**Formation energy, elastic constant C11 and shear modulus of crystals of three elements**

Below are formation energy, elastic constant C11 and shear modulus for 8 crystals of three elements. All numbers come from PBEsol calculations run in VASP.

| crystal | formation energy (eV/atom) | C11 (GPa) | shear modulus (GPa) |
|---|---|---|---|
| NbAlRu2 (Heusler) | -0.639 | 432.70 | 126 |
| MgInBi (P4/nmm) | -0.119 | 49.09 | 9 |
| NaMoO2 (R-3m) | -1.760 | 329.37 | 94 |
| LiInO2 (P4_12_12) | -1.722 | 81.76 | 22 |
| Cr6InSi (Pm-3) | 0.016 | 395.00 | 117 |
| SiSnC2 (P6_3mc) | 0.390 | 334.15 | 114 |
| In2CdS4 (spinel) | -0.630 | 88.18 | 23 |
| NaSbN2 (I-42d) | 0.090 | 145.26 | 32 |

Of all entries, SiSnC2 has the highest formation energy (0.390 eV/atom) and NaMoO2 the lowest (-1.760 eV/atom). Plotted against each other, elastic constant C11 and formation energy show no clear pattern for these crystals. NaMoO2 and SiSnC2 have nearly the same elastic constant C11 (329.37 GPa and 334.15 GPa) but clearly different formation energies: -1.760 eV/atom and 0.390 eV/atom.